For this part of the report we calculated the density, shear modulus and minimum optical phonon frequency of 11 crystals of space group C222 using MACE-MPA-0 in MACE, and the results are collected in the table.

\begin{tabular}{lrrr}
\hline
crystal & density (g/cm³) & shear modulus (GPa) & min. optical phonon at Γ (cm⁻¹) \\
\hline
NbW2Si6 & 8.44 & 172.37 & 128.6 \\
NbMo2Si6 & 6.04 & 161.88 & 163.1 \\
NbCr2Si6 & 5.21 & 143.00 & 180.8 \\
Ti2VSi4Ge2 & 5.25 & 112.09 & 139.2 \\
Ti2WGe6 & 8.37 & 98.99 & 99.2 \\
ZrHfGe2O8 & 5.88 & 58.41 & 92.5 \\
Al8CoCu2Pt & 5.53 & 46.17 & 70.7 \\
HfNbGe2O8 & 5.90 & 44.47 & 66.8 \\
Ti3NbO8 & 4.09 & 40.07 & 67.1 \\
CoNiSn8 & 7.72 & 23.10 & 41.5 \\
In4AuPdSb4 & 8.02 & 10.16 & 24.6 \\
\hline
\end{tabular}

Looking at the minimum optical phonon frequency, the two ends are NbCr2Si6 (180.8 cm⁻¹) and In4AuPdSb4 (24.6 cm⁻¹). Most of the time, the crystals whose shear modulus is higher are also the ones whose minimum optical phonon frequency is higher. This does not hold for NbW2Si6 and NbCr2Si6, though: the shear modulus of NbW2Si6 is higher (172.37 GPa compared with 143.00 GPa), yet its minimum optical phonon frequency is lower than that of NbCr2Si6 (128.6 cm⁻¹ compared with 180.8 cm⁻¹). The minimum optical phonon frequency falls steadily along NbCr2Si6 180.8 cm⁻¹, NbMo2Si6 163.1 cm⁻¹, NbW2Si6 128.6 cm⁻¹, where one element moves down its group of the periodic table. On average, the minimum optical phonon frequency is 152.9 cm⁻¹ for the 4 crystals that contain silicon and 66.1 cm⁻¹ for the rest.